### Survey of outward shift of the neighbours, defect formation energy and maximum shift of a host atom across nitrogen vacancies

Listed below are the outward shift of the neighbours, defect formation energy and maximum shift of a host atom of 11 nitrogen vacancies, as obtained from calculations at the PET-OMat-S level with UPET.

| crystal | crystal structure | defect | mean outward shift of neighbours (Å) | defect formation energy (eV) | max. shift of a host atom (Å) |
|---|---|---|---|---|---|
| Al3Ga2In3N8 | P3m1 | N vacancy (next to 1 Ga and 3 In), cell of 47 atoms | −0.07 | 0.724 | 0.173 |
| ZnGeN2 | R3m | N vacancy (next to 3 Ge and 1 Zn), cell of 27 atoms | −0.04 | 2.179 | 0.069 |
| Al2Ga4PN5 | P3m1 | N vacancy (site 5 of 5), cell of 35 atoms | −0.02 | 4.363 | 0.169 |
| Al2In2P3N | P3m1 | N vacancy, cell of 31 atoms | −0.01 | 0.603 | 0.472 |
| Ta3CN2 | R32 | N vacancy, cell of 23 atoms | 0.02 | 4.282 | 0.028 |
| Si2GeN4 | R3m | N vacancy (site 3 of 4), cell of 27 atoms | 0.03 | 3.532 | 0.132 |
| ZrWN2 | P-6m2 | N vacancy (next to 3 W and 2 Zr), cell of 31 atoms | 0.04 | 2.403 | 0.119 |
| Ge2SiN4 | Imma | N vacancy (next to 2 Ge and 2 Si), cell of 27 atoms | 0.06 | 2.172 | 0.163 |
| GaIn5N6 | P3m1 | N vacancy (site 6 of 6), cell of 35 atoms | 0.07 | 1.643 | 0.317 |
| Sc4InN5 | R-3m | N vacancy (site 2 of 3), cell of 29 atoms | 0.09 | 3.628 | 0.101 |
| In2PN | P-4m2 | N vacancy, cell of 31 atoms | 0.10 | 0.530 | 0.149 |

No clear relation between outward shift of the neighbours and defect formation energy is apparent in this table. Of all entries, the N vacancy in In2PN has the largest outward shift of the neighbours and the N vacancy in Al3Ga2In3N8 the smallest outward shift of the neighbours, at 0.10 Å and −0.07 Å respectively. The 3 crystals that contain aluminium have a mean outward shift of the neighbours of −0.03 Å, compared with 0.05 Å for the remaining ones.